The table below lists the volume per atom and net spin moment per atom of 6 crystals of space group P-43m, calculated with PBEsol in GPAW 26.7.0.

\begin{tabular}{lrr}
\hline
crystal & volume per atom (Å³) & net moment per atom (μB) \\
\hline
TiInF4 & 21.816 & 0.17 \\
Mn3ZnTe4 & 29.721 & 1.85 \\
MnHgF4 & 18.403 & 0.00 \\
MnAgF4 & 17.448 & 0.00 \\
V3Ge4Sn & 23.606 & 0.35 \\
MnInF4 & 18.038 & 0.00 \\
\hline
\end{tabular}

In the table, Mn3ZnTe4 has the largest volume per atom and MnAgF4 the smallest, with values of 29.721 Å³ and 17.448 Å³ respectively. The table suggests that the net spin moment per atom generally follows the volume per atom: crystals whose volume per atom is larger mostly have a net spin moment per atom that is larger too.